### Crystals of four elements: minimum direct gaps

Here are 9 crystals of four elements. We calculated their minimum direct gaps with PBE, using SIESTA. The geometries here were relaxed with PBEsol first. These calculations used them as they were. One column doesn't come from the calculations: the mean atomic mass. You get that from the formula.

| crystal | mean atomic mass (u) | minimum direct gap (eV) |
|---|---|---|
| Ta3VSe16I2 (F222) | 95.96 | 0.28 |
| La2YAlO6 (P4/mmm) | 48.97 | 1.80 |
| ZrAl2PbO6 (P4/mmm) | 44.84 | 2.64 |
| LuNbSi2O8 (I-4m2) | 37.67 | 2.93 |
| Al2GaAsP2 (Imm2) | 43.43 | 1.67 |
| Sr2ScTaO6 (P4/mmm) | 49.71 | 1.47 |
| Na2Li2TeSe (R3m) | 44.41 | 2.21 |
| LiTa2AgO6 (R3) | 57.27 | 2.22 |
| ScAl2InO6 (P-3m1) | 30.97 | 3.16 |

Now compare the minimum direct gap with the mean atomic mass. A larger minimum direct gap mostly comes with a lower mean atomic mass. But look at LiTa2AgO6 and Al2GaAsP2. LiTa2AgO6 has the larger minimum direct gap, 2.22 eV against 1.67 eV. Yet its mean atomic mass is higher: 57.27 u against 43.43 u. Now group them. Crystals that contain tantalum: 3 of them, mean minimum direct gap 1.32 eV. All the others: mean minimum direct gap 2.40 eV.